Density, bulk modulus, formation energy and mean nearest-neighbour distance across a set of crystals of two elements

Each row of the table is one of 15 crystals of two elements, and the columns give the density, bulk modulus, formation energy and mean nearest-neighbour distance. These values were obtained by calculation with r2SCAN in VASP 6.6.1.

```
crystal   structure  density (g/cm³)  bulk modulus (GPa)  formation energy (eV/atom)  mean nearest-neighbour distance (Å)
Ta2O5          Pmmn            7.557              219.58                       −3.10                                1.916
MoO2          Fd-3m            6.151               95.49                       −1.69                                2.042
Si7Ge            Pm            2.741               94.33                        0.02                                2.355
Cr2Al        I4/mmm            5.903              202.85                        0.03                                2.436
IrSi          P2_13           13.740              270.15                       −0.60                                2.469
TaSi2        P6/mmm            9.048              174.38                        0.09                                2.559
TiRu      CsCl type            8.551              230.70                       −0.85                                2.658
CaCl2          Pnnm            2.187               24.88                       −2.72                                2.745
NbIr3    Cu3Au type           18.683              340.45                       −0.69                                2.761
Au2Sn        I4/mmm           14.097               96.10                       −0.05                                2.787
InW3          Fm-3m           16.362              256.94                        0.57                                2.800
ThAs2        P4/nmm            8.722               97.62                       −1.22                                2.959
Ba3P       P6_3/mcm            3.129               10.01                       −0.71                                3.140
RbCl      rock salt            2.780               16.92                       −2.21                                3.306
Th3Y     Cu3Au type           10.060               51.09                        0.04                                3.578
```

For bulk modulus, the table runs from 10.01 GPa for Ba3P up to 340.45 GPa for NbIr3. In this table, bulk modulus and density tend to move in the same direction, with a higher bulk modulus in most cases pairing with a higher density. Not every pair follows this rule. Cr2Al has a higher bulk modulus than Th3Y (202.85 GPa against 51.09 GPa), yet its density is lower: 5.903 g/cm³ against 10.060 g/cm³. Compare Si7Ge and Au2Sn. Their bulk modulus is almost identical (94.33 GPa and 96.10 GPa), while their density differs clearly (2.741 g/cm³ and 14.097 g/cm³).